A table of formation energy, density and volume per atom for crystals of space group R-3m

What this table holds is the formation energy, density and volume per atom of 12 crystals of space group R-3m. None of it is measured: every value comes from LDA calculations run in CP2K.

```
crystal    formation energy (eV/atom)  density (g/cm³)  volume per atom (Å³)
Sc2Bi2Te3                       -0.88              7.2                29.529
Ge2Pb3Se5                       -0.38              7.9                24.555
P4Te3                            0.19              5.5                21.668
MgCdSe2                         -0.81              5.8                21.153
Ni3Pb2S2                        -0.40              9.5                16.374
CaCN2                           -1.12              2.4                13.840
Y2ScGaN4                        -1.70              6.0                11.974
Sc6InN7                         -2.05              5.2                11.099
Sc6GaN7                         -2.11              4.9                10.644
Sc4GaN5                         -1.99              5.0                10.551
Sc6AlN7                         -2.27              4.5                10.481
CoAgO2                          -0.90              8.2                10.125
```

- If you run down the column, Sc2Bi2Te3 has the largest volume per atom at 29.529 Å³, and CoAgO2 has the smallest at 10.125 Å³.
- There is a tendency here: where the formation energy is higher, the volume per atom is usually larger too.
- Compare CoAgO2 with Sc6InN7. The formation energy is higher for CoAgO2 (-0.90 eV/atom against -2.05 eV/atom), but the volume per atom of CoAgO2 is smaller (10.125 Å³ against 11.099 Å³).
- Averaged over the 6 crystals that contain nitrogen, the volume per atom is 11.431 Å³. For the remaining ones it is 20.567 Å³.